Each row of the table is one of 6 potassium vacancies. The columns give the maximum gap near the Fermi level, maximum shift of a host atom and maximum atomic spin moment. All entries were obtained with PBE in Quantum ESPRESSO.

```
crystal   crystal structure                                               defect  max. gap near the Fermi level (eV)  max. shift of a host atom (Å)  max. spin moment of an atom (μB)
K3BrCl2               P-6m2  K vacancy (next to 3 Br and 3 Cl), cell of 23 atoms                                 4.7                            0.4                             0.225
CsK3Cl4               Pm-3m                          K vacancy, cell of 31 atoms                                 4.9                            0.2                             0.095
KAuF4                I4/mcm                          K vacancy, cell of 23 atoms                                 2.4                            0.2                             0.086
K3Mn2Cl7             I4/mmm           K vacancy (12-fold site), cell of 23 atoms                                 1.0                            0.1                             4.179
K2TaNbO6             P4/mmm                          K vacancy, cell of 29 atoms                                 1.8                            0.1                             0.069
KTaO3      cubic perovskite                          K vacancy, cell of 34 atoms                                 2.2                            0.0                             0.053
```

The maximum shift of a host atom ranges from 0.0 Å for the K vacancy in KTaO3 to 0.4 Å for the K vacancy in K3BrCl2. Crystals with a larger maximum shift of a host atom mostly have a larger maximum gap near the Fermi level as well. The K vacancy in K3Mn2Cl7 does not fit this pattern when set beside the K vacancy in KTaO3. Its maximum shift of a host atom is larger, 0.1 Å against 0.0 Å. Its maximum gap near the Fermi level is smaller, 1.0 eV against 2.2 eV. Split the table into the 3 crystals that contain chlorine and the others. The mean maximum shift of a host atom is 0.2 Å in the first group. It is 0.1 Å in the second.